The table lists the density of states near the Fermi level, bulk modulus and formation energy of 17 crystals of three elements, calculated with optB88-vdW in SIESTA. The column of mean atomic mass is taken from the formula of each crystal.

```
crystal                     DOS within 0.2 eV of the Fermi level (states/eV per atom)  bulk modulus (GPa)  formation energy (eV/atom)  mean atomic mass (u)
ZnNi2Re (Pmmm)                                                                   0.79               209.6                     -0.0653                    92
ZnAgPt2 (Pmmm)                                                                   0.34               159.0                     -0.2831                   141
LiMgSb (P4/nmm)                                                                  0.18                39.3                     -0.5543                    51
ZrHfN2 (P4/mmm)                                                                  0.32               252.1                     -2.1787                    74
ZrTiN2 (P4/mmm)                                                                  0.44               256.2                     -2.1433                    42
TiTaN2 (Imm2)                                                                    0.68               299.3                     -1.7049                    64
V6NiCu (Pm-3)                                                                    1.45               196.6                     -0.0622                    53
CaTaO3 (cubic perovskite)                                                        0.24               195.5                     -3.2534                    54
NbSiC2 (P6_3mc)                                                                  0.46               187.1                      0.0596                    36
HfGeN2 (P4/mmm)                                                                  0.36               185.9                     -0.8595                    70
SrZnO2 (P4/mmm)                                                                  0.06               103.7                     -2.3116                    46
TiZnNi2 (Pmmm)                                                                   0.81               174.9                     -0.4237                    58
GeSeS (P2/m)                                                                     0.17                39.8                     -0.2915                    61
BaTaO3 (cubic perovskite)                                                        0.24               183.4                     -3.3996                    73
RbHgBr3 (cubic perovskite)                                                       0.16                31.0                     -1.4164                   105
SrTaO3 (cubic perovskite)                                                        0.23               189.7                     -3.3813                    63
LiMgBi (P4/nmm)                                                                  0.22                35.0                     -0.4234                    80
```

The highest bulk modulus is found for TiTaN2 and the lowest for RbHgBr3, with 299.3 GPa and 31.0 GPa. Crystals with a higher density of states near the Fermi level tend to have a higher bulk modulus, though not in every case. TiZnNi2 runs against this: its density of states near the Fermi level is higher than that of ZrHfN2 (0.81 states/eV per atom against 0.32 states/eV per atom), yet its bulk modulus is lower (174.9 GPa against 252.1 GPa).